**Density of states near the Fermi level and Fermi velocity of crystals of two elements: calculated values**

The table below lists the density of states near the Fermi level and Fermi velocity of 6 crystals of two elements, as they were calculated with rVV10 in Quantum ESPRESSO.

```
crystal     structure  DOS within 0.2 eV of the Fermi level (states/eV per atom)  mean Fermi velocity (×10⁵ m/s)
Ti2Cd          I4/mmm                                                      0.699                            2.66
WN           wurtzite                                                      0.734                            3.42
InSe        rock salt                                                      0.532                            7.94
Mg2Cu    antifluorite                                                      0.462                            9.54
Mg2Pd    antifluorite                                                      0.326                           10.13
CdHg2          I4/mmm                                                      0.296                           11.00
```

- The highest Fermi velocity in the table was that of CdHg2, 11.00 ×10⁵ m/s, and the lowest was that of Ti2Cd, 2.66 ×10⁵ m/s.
- Crystals with a higher density of states near the Fermi level tended to have a lower Fermi velocity.
- An exception was found in WN and Ti2Cd. Although the density of states near the Fermi level was higher for WN (0.734 states/eV per atom) than for Ti2Cd (0.699 states/eV per atom), the Fermi velocity of WN was higher: 3.42 ×10⁵ m/s against 2.66 ×10⁵ m/s.